This table covers 10 point defects in crystals that contain arsenic. For each crystal it gives the distance to the site's neighbours, maximum gap near the Fermi level and change in volume per atom. The values come from calculations with PBEsol, run in GPAW.

\begin{tabular}{lrrrrr}
\hline
crystal & crystal structure & defect & mean distance to neighbours (Å) & max. gap near the Fermi level (eV) & change in volume (\%) \\
\hline
BAs & zinc blende & S-doped, cell of 32 atoms & 1.996 & 1.17 & -1.14 \\
Al4AsP3 & Pm & S-doped, cell of 32 atoms & 2.445 & 1.54 & -0.10 \\
Al2Ga3As5 & Cm & C-doped, cell of 30 atoms & 2.018 & 1.03 & -4.22 \\
Al2AsP & R3m & Pb-doped, −1.2\% biaxial strain in the (0001) plane, cell of 28 atoms & 2.684 & 0.81 & 1.63 \\
Al3As2P & P3m1 & 16.7\% Sn & 2.671 & 0.65 & 4.63 \\
AlAs & I-4m2 & Se-doped, −1\% biaxial strain in the (001) plane, cell of 54 atoms & 2.539 & 1.26 & -0.04 \\
Al5As3P2 & R3m & Se-doped, cell of 30 atoms & 2.530 & 1.16 & -0.40 \\
Ga3AlAs4 & Amm2 & 25\% Ge & 2.510 & 0.42 & 0.92 \\
AlIn2As3 & Imm2 & Pb-doped, cell of 30 atoms & 2.745 & 0.23 & 3.15 \\
CoAsS & P2\_13 & 25\% P & 2.255 & 0.44 & 0.28 \\
\hline
\end{tabular}

Crystals with a larger change in volume per atom mostly have a larger distance to the site's neighbours as well. CoAsS with 25% P and Se-doped Al5As3P2 go against this tendency. The change in volume per atom of CoAsS with 25% P is larger, at 0.28 % against -0.40 %. Yet its distance to the site's neighbours is smaller, at 2.255 Å against 2.530 Å. The largest change in volume per atom belongs to Al3As2P with 16.7% Sn. The smallest change in volume per atom belongs to C-doped Al2Ga3As5.